**Calculated volume per atom and maximum atomic spin moment of crystals of space group F-43m**

For this report I calculated the volume per atom and maximum atomic spin moment of 15 crystals of space group F-43m, using PBE+U in VASP, and the results are gathered in the table below.

```
crystal     volume per atom (Å³)  max. spin moment of an atom (μB)
MnZnCo4O8                   9.88                              4.50
CdCo5O8                    10.21                              2.67
Ni6BiPO12                  10.74                              1.67
ZnCr4CuO8                  10.86                              2.95
ZnCr4CoO8                  10.87                              2.96
ZnFe4CoO8                  11.08                              4.30
Mn4ZnCoO8                  11.25                              4.08
Mn4FeCoO8                  11.30                              4.19
Mn4ZnFeO8                  11.39                              4.18
MnCdFe4O8                  11.90                              4.51
Cr6BiSbO12                 12.31                              3.26
Tl4FeF7                    25.00                              4.42
Gd4MgRh                    28.24                              7.07
Eu4InCo                    32.22                              6.85
Eu4TlIr                    32.92                              6.82
```

Broadly speaking, the maximum atomic spin moment and the volume per atom rise together, though there are some exceptions. MnZnCo4O8 goes against this. Its maximum atomic spin moment is larger than that of Cr6BiSbO12 (4.50 μB against 3.26 μB), yet its volume per atom is smaller (9.88 Å³ against 12.31 Å³). Eu4TlIr comes out with the largest volume per atom in the table, 32.92 Å³, whilst MnZnCo4O8 has the smallest volume per atom, 9.88 Å³. If the table is split into the 11 crystals that contain oxygen and the remainder, the mean volume per atom is 11.07 Å³ for the first group and 29.59 Å³ for the second. Although the maximum atomic spin moment of MnZnCo4O8 (4.50 μB) is very close to that of Tl4FeF7 (4.42 μB), the volume per atom is quite different: 9.88 Å³ against 25.00 Å³.